### Films with (100) faces compared by band gap and electron affinity

The table below lists 6 films with (100) faces with their band gap and electron affinity, all calculated with PBEsol in GPAW. The geometries come from an earlier relaxation with PBE.

```
crystal,crystal structure,film,band gap (eV),electron affinity (eV)
Zr3Se2O4(100),–,"7 Å, Se at the surface",0.195,5.3
Si2GeC(100),Pmn2_1,10.0 Å,0.383,4.5
Sc2GeTe4(100),I-4m2,8.9 Å,0.663,4.2
ZrO2(100),P4_2/nmc,21.7 Å,3.527,2.4
TiSnPb2O6(100),I4/m,5.7 Å,2.266,2.2
NaLiC2(100),Imm2,8.1 Å,3.564,1.1
```

The electron affinity is largest for Zr3Se2O4(100) (5.3 eV) and smallest for NaLiC2(100) (1.1 eV). Crystals with a larger band gap tend to have a smaller electron affinity, though not in every case. The trend does not hold for ZrO2(100) and TiSnPb2O6(100). The band gap is 3.527 eV for ZrO2(100) and 2.266 eV for TiSnPb2O6(100), while the electron affinity is 2.4 eV for ZrO2(100), which is larger than the 2.2 eV of TiSnPb2O6(100).